Computed density and band gap for crystals of space group R-3m

Calculations with rev-vdW-DF2 in VASP supply the density and band gap of 14 crystals of space group R-3m, which the following table sets side by side.

```
crystal   density (g/cm³)  band gap (eV)
CaCl2                2.25          5.099
CdSnF4               5.69          2.127
PbSnS2               6.35          0.000
Ga2GeTe4             6.30          0.000
Sb2Te3               6.37          0.000
ZnI2                 5.50          1.482
ZrHf3S8              5.39          0.788
Mn3Te4               7.15          0.000
KScO2                3.52          3.601
SnTe                 6.10          0.000
HfSe2                7.28          0.246
InPbS                6.73          0.000
HfS2                 5.96          0.855
HfTe2                7.77          0.000
```

The highest density belongs to HfTe2 (7.77 g/cm³) and the lowest to CaCl2 (2.25 g/cm³). Where the band gap is larger, the density tends to be lower. The trend does not hold for HfSe2 and PbSnS2. The band gap of HfSe2 (0.246 eV) exceeds that of PbSnS2 (0.000 eV), while the density of HfSe2 (7.28 g/cm³) is higher than the 6.35 g/cm³ of PbSnS2. Another exception involves CdSnF4 and ZrHf3S8. The band gap of CdSnF4 is larger, at 2.127 eV compared with 0.788 eV, but its density is higher: 5.69 g/cm³ versus 5.39 g/cm³.